**Calculated gap between filled and empty levels and substitution energy of gallium-doped crystals**

This table holds 8 gallium-doped crystals. For each one it gives the gap between filled and empty levels and substitution energy, as calculated with PBE in CP2K.

```
crystal     crystal structure                      defect  gap between filled and empty levels (eV)  substitution energy (eV)
MgZnSiGeO6                 R3  Ga-doped, cell of 40 atoms                                       0.0                       4.2
CdZnS2                  P-4m2  Ga-doped, cell of 32 atoms                                       0.0                       0.9
MgZnO2                     Pm  Ga-doped, cell of 24 atoms                                       0.0                       0.9
InSb                 wurtzite  Ga-doped, cell of 36 atoms                                       0.0                       0.0
BP                   wurtzite  Ga-doped, cell of 36 atoms                                       1.1                       1.9
AlInP2                  P-4m2  Ga-doped, cell of 32 atoms                                       1.4                       0.5
Li2AlInS4                 I-4  Ga-doped, cell of 32 atoms                                       2.9                      −0.3
Al2O3                    C2/m  Ga-doped, cell of 30 atoms                                       4.1                       2.9
```

Split the table in two. The 3 crystals that contain aluminium have a mean gap between filled and empty levels of 2.8 eV. The remaining ones average 0.2 eV. We see no clear link between the substitution energy and the gap between filled and empty levels in these data. The defect energies refer to neutral defects. Atoms that are added or removed come from or go to the pure elements.